Calculated substitution energy and change in volume per atom of point defects in crystals that contain sulfur

Listed are 10 point defects in crystals that contain sulfur and their substitution energy and change in volume per atom. The calculations used r2SCAN and were carried out in the unnamed plane-wave code.

| crystal | crystal structure | defect | substitution energy (eV) | change in volume (%) |
|---|---|---|---|---|
| HgS | P6_3mc | Al-doped, cell of 36 atoms | -2.011 | -0.83 |
| Cu2AgPS4 | I-42m | Mn-doped, cell of 32 atoms | 0.032 | 1.11 |
| CdAg2SiS4 | Pmn2_1 | Ge-doped, cell of 32 atoms | 1.061 | 0.84 |
| CuInS2 | I-42d | Ag-doped, cell of 32 atoms | 1.770 | -0.66 |
| ZrP2S6 | P4_2/m | Sn-doped, cell of 36 atoms | 1.829 | 3.65 |
| In2Ag2Se3S | C2 | Sb-doped, cell of 32 atoms | 1.850 | 1.81 |
| CsFeS2 | Immm | P-doped, cell of 32 atoms | 2.296 | -0.08 |
| CoNi2S4 | spinel | Bi-doped, cell of 28 atoms | 2.600 | 8.55 |
| BaAl2Se2S2 | Cccm | As-doped, cell of 28 atoms | 2.969 | 0.81 |
| MgCdSeS | Pmm2 | N-doped, cell of 32 atoms | 4.064 | -3.11 |

Among these crystals, Bi-doped CoNi2S4 has the largest change in volume per atom (8.55 %) and N-doped MgCdSeS the smallest change in volume per atom (-3.11 %). No clear trend links the changes in volume per atom to the substitution energies in these data.